# Films with (100) faces: calculated work function and mean nearest-neighbour distance

For 10 films with (100) faces, the work function and mean nearest-neighbour distance were determined by calculation. The method was PBEsol and the code was GPAW 26.7.0.

| crystal | crystal structure | film | work function (eV) | mean nearest-neighbour distance (Å) |
|---|---|---|---|---|
| Sn2TeSe(100) | C2/m | 21.3 Å | 3.999 | 2.94 |
| TaNb(100) | Cmmm | 8.2 Å | 3.715 | 2.74 |
| Ta2W3Mo(100) | – | 10 Å, Mo at the surface | 4.107 | 2.68 |
| WSiGe(100) | C2/m | 12.0 Å | 4.556 | 2.61 |
| TaAsP(100) | – | 12 Å, As at the surface | 4.704 | 2.54 |
| YRu2Si2(100) | I4/mmm | 6.2 Å | 4.442 | 2.49 |
| Pt2SiGe(100) | Pmn2_1 | 3.6 Å | 4.831 | 2.44 |
| NiGe(100) | Pnma | 8.0 Å | 4.712 | 2.35 |
| CoNiSi4(100) | P4/nmm | 7.5 Å | 5.042 | 2.30 |
| Si5C(100) | Imm2 | 7.1 Å | 4.940 | 2.00 |

Of the crystals considered, Sn2TeSe(100) has the largest mean nearest-neighbour distance, at 2.94 Å, whereas Si5C(100) has the smallest, at 2.00 Å. A larger mean nearest-neighbour distance is, for the most part, accompanied by a smaller work function. Sn2TeSe(100) and TaNb(100) run counter to this tendency. The mean nearest-neighbour distance of Sn2TeSe(100) (2.94 Å) exceeds that of TaNb(100) (2.74 Å), whereas the work function of Sn2TeSe(100) (3.999 eV) is larger than that of TaNb(100) (3.715 eV).